This table collects the calculated ionisation energy, minimum direct gap and electron affinity of 6 films that contain sodium. All values come from LDA calculations carried out in GPAW. All crystal structures were relaxed beforehand with PBE.

| crystal | crystal structure | film | ionisation energy (eV) | minimum direct gap (eV) | electron affinity (eV) |
|---|---|---|---|---|---|
| NaInF4(11-20) | R-3m | 3.9 Å | 8.82 | 4.790 | 4.2 |
| Na2ZnSnSb2(100) | – | 9 Å, Sn at the surface | 3.91 | 0.280 | 3.7 |
| NaS(10-10) | P-62m | 17.7 Å | 3.95 | 1.051 | 3.7 |
| Na2MgZnSb2(100) | – | 9 Å, Mg at the surface | 3.67 | 0.269 | 3.4 |
| Na2Te(110) | antifluorite | 15.5 Å | 4.88 | 1.926 | 3.0 |
| KNaCl2(11-20) | R-3m | 4.3 Å | 6.44 | 4.459 | 2.0 |

The largest minimum direct gap in the table belongs to NaInF4(11-20), at 4.790 eV, and the smallest to Na2MgZnSb2(100), at 0.269 eV. Sorting the table by ionisation energy gives the same order as sorting it by minimum direct gap, without exception.